Calculations with PBE in GPAW provide the minimum direct gap and ionisation energy of the 15 films with (100) faces shown in the table below. These calculations start from structures that had already been relaxed with PBEsol.

| crystal | crystal structure | film | minimum direct gap (eV) | ionisation energy (eV) |
|---|---|---|---|---|
| Al2GaN3(100) | Cmc2_1 | 14.1 Å | 2.844 | 5.9 |
| IrSbTe(100) | Pca2_1 | 6.4 Å | 0.549 | 4.8 |
| Ta2O5(100) | Pmmn | 3.8 Å | 2.880 | 6.7 |
| CdSO4(100) | Pmn2_1 | 13.0 Å | 3.312 | 7.5 |
| OsSbSe(100) | P2_1/c | 11.7 Å | 0.320 | 4.7 |
| Hf2SeO3(100) | – | 10 Å, Se at the surface | 0.775 | 5.6 |
| Cd5SeS4(100) | Imm2 | 4.2 Å | 2.261 | 5.9 |
| Si3GeC2(100) | Imm2 | 9.6 Å | 0.695 | 5.2 |
| Ga5As3P2(100) | Imm2 | 5.9 Å | 0.543 | 5.1 |
| Ga3SbAs2(100) | I-4m2 | 8.2 Å | 0.740 | 4.5 |
| TiO2(100) | Pbcn | 9.1 Å | 2.482 | 7.8 |
| Mg2HgTe2Se(100) | Imm2 | 6.7 Å | 1.637 | 5.4 |
| Si2CN4(100) | Aea2 | 5.5 Å | 3.586 | 6.2 |
| GaAlP2(100) | Pmn2_1 | 5.8 Å | 1.463 | 5.6 |
| GaInAs2(100) | Pmn2_1 | 8.3 Å | 1.152 | 4.9 |

The minimum direct gap and the ionisation energy rise together in most cases, though not in every pair of crystals. One departure concerns Ga3SbAs2(100) and Ga5As3P2(100). With a minimum direct gap of 0.740 eV, Ga3SbAs2(100) exceeds Ga5As3P2(100) (0.543 eV), while its ionisation energy, at 4.5 eV, is lower than that of Ga5As3P2(100), at 5.1 eV.

A similar exception is presented by Si2CN4(100) and TiO2(100). Of the two, Si2CN4(100) has the larger minimum direct gap (3.586 eV and 2.482 eV, respectively), while its ionisation energy of 6.2 eV is nonetheless lower than the value of 7.8 eV obtained for TiO2(100). The 3 crystals that contain antimony have a mean minimum direct gap of 0.536 eV, compared with 1.969 eV for the remainder. Within this set, the largest minimum direct gap belongs to Si2CN4(100) (3.586 eV), while the smallest minimum direct gap is found for OsSbSe(100) (0.320 eV).